Formation energy and lattice parameter a of crystals of space group P3m1 that contain chlorine

We calculated the formation energy and lattice parameter a of 13 crystals of space group P3m1 that contain chlorine with LDA, using SIESTA 5.4.2, and list them in the table.

\begin{tabular}{lrr}
\hline
crystal & formation energy (eV/atom) & a (Å) \\
\hline
Li4I3Cl & -1.652 & 4.417 \\
Ag2ICl & -0.430 & 4.370 \\
Be2BiCl & 0.229 & 4.178 \\
SiSbCl & -0.121 & 3.920 \\
Zn2PCl & -0.401 & 3.915 \\
Cu2SbCl & 0.001 & 3.859 \\
CuAgCl2 & -0.507 & 3.721 \\
AuSbAsCl & -0.074 & 3.678 \\
Li3Ag3BrCl5 & -1.346 & 3.643 \\
Mg2BrCl3 & -2.136 & 3.635 \\
Cu5AuCl6 & -0.432 & 3.633 \\
CuAu2Br2Cl & -0.095 & 3.587 \\
Cu2AuCl3 & -0.429 & 3.520 \\
\hline
\end{tabular}

Sorting the crystals by lattice parameter a leaves their formation energy without any recognisable pattern.